For 9 crystals of three elements, the effective electron mass and minimum direct gap were calculated with TASK using GPAW, and the results are gathered in the following table. The calculations start from crystal structures that had already been relaxed with PBE+D3(BJ).

<table>
<tr><th>crystal</th><th>structure</th><th>electron mass (mₑ)</th><th>minimum direct gap (eV)</th></tr>
<tr><td>WTeSe</td><td>P6_3mc</td><td>0.44</td><td>1.586</td></tr>
<tr><td>WTeS</td><td>R3m</td><td>0.45</td><td>1.794</td></tr>
<tr><td>ZrPtS4</td><td>P2/m</td><td>0.47</td><td>1.223</td></tr>
<tr><td>HfPtS4</td><td>P2/m</td><td>0.47</td><td>1.322</td></tr>
<tr><td>PtSnS4</td><td>P2/m</td><td>0.53</td><td>1.512</td></tr>
<tr><td>WMoSe4</td><td>P-6m2</td><td>0.54</td><td>1.489</td></tr>
<tr><td>MoSeS</td><td>P6_3mc</td><td>0.57</td><td>1.777</td></tr>
<tr><td>MoTeS</td><td>R3m</td><td>0.58</td><td>1.663</td></tr>
<tr><td>TiAsCl</td><td>P3m1</td><td>2.34</td><td>1.252</td></tr>
</table>

No clear relation between the effective electron mass and the minimum direct gap emerges from these results. Averaging the effective electron mass separately gives 0.51 mₑ for the 6 crystals that contain sulfur and 1.11 mₑ for the rest of the table.